**Results for crystals of space group P6_3/mmc: Fermi velocity, mean nearest-neighbour distance and density**

For 6 crystals of space group P6_3/mmc we calculated Fermi velocity, mean nearest-neighbour distance and density with PBEsol, using GPAW, and collected the results in the table. The mean atomic mass is fixed by the chemical formula rather than computed.

| crystal | mean Fermi velocity (×10⁵ m/s) | mean nearest-neighbour distance (Å) | mean atomic mass (u) | density (g/cm³) |
|---|---|---|---|---|
| Au | 12.92 | 2.888 | 196.97 | 18.913 |
| AlAs | 4.60 | 2.448 | 50.95 | 3.859 |
| YS | 4.55 | 2.659 | 60.48 | 4.054 |
| Rh | 4.15 | 2.683 | 102.91 | 12.508 |
| OsSi | 2.79 | 2.344 | 109.16 | 10.568 |
| FeGe | 2.70 | 2.329 | 64.24 | 6.284 |

The mean nearest-neighbour distance and the Fermi velocity tend to rise together: a larger mean nearest-neighbour distance usually comes with a higher Fermi velocity. Compare Rh with AlAs. With 2.683 Å, Rh has a larger mean nearest-neighbour distance than AlAs (2.448 Å), and still its Fermi velocity of 4.15 ×10⁵ m/s is lower than that of AlAs, which is 4.60 ×10⁵ m/s. No crystal here exceeds the mean nearest-neighbour distance of Au, which is 2.888 Å, and none falls below that of FeGe, which is 2.329 Å.